### Computed density, band gap and lattice parameter a across crystals of space group R3m

I run HSE06+D3(BJ) calculations in VASP 6.6.1 for 6 crystals of space group R3m, and the table shows the resulting density, band gap and lattice parameter a. The mean atomic mass is not a calculated result. It follows from the formula alone.

```
crystal,density (g/cm³),band gap (eV),mean atomic mass (u),a (Å)
InSe,5.73,1.15,96.9,3.980
InS,4.83,1.70,73.4,3.836
TiO2,4.09,1.86,26.6,2.845
WO2,10.86,1.62,71.9,2.800
MoO2,6.55,1.14,42.6,2.782
CrO2,5.02,0.66,28.0,2.573
```

- The lattice parameter a ranges from 2.573 Å for CrO2 up to 3.980 Å for InSe.
- On the whole, the mean atomic mass rises with the lattice parameter a: where the lattice parameter a is larger, the mean atomic mass tends to be higher too.
- TiO2 and MoO2 go against this: TiO2 has the larger lattice parameter a (2.845 Å against 2.782 Å), yet its mean atomic mass is lower, 26.6 u against 42.6 u.
- Take CrO2 2.573 Å, MoO2 2.782 Å, WO2 2.800 Å: one element moves down its group, and each step raises the lattice parameter a.
- Compare TiO2 and WO2. Their lattice parameter a is nearly equal, 2.845 Å against 2.800 Å, yet the mean atomic mass is 26.6 u for the one and 71.9 u for the other.